Crystals of the NiAs type: shear modulus and lattice parameter c

Listed here are 14 crystals of the NiAs type with their shear modulus and lattice parameter c, each obtained from a PET-OMat-S calculation in UPET 0.3.1.

```
crystal  shear modulus (GPa)  c (Å)
NiTe                   33.50   5.29
NiS                    17.52   5.18
ScTe                   31.53   6.81
CdSe                    8.68   6.69
CuSn                   27.68   5.12
InSb                    5.94   7.41
AgPt                   53.23   9.54
CoGe                   52.95   5.09
YSb                    34.83   7.49
InAs                   10.08   6.98
MoP                   130.01   6.46
InBi                    6.07   7.58
MoC                   219.63   5.70
CoAg                   43.50   9.14
```

As far as this table goes, knowing the shear modulus says little about the lattice parameter c.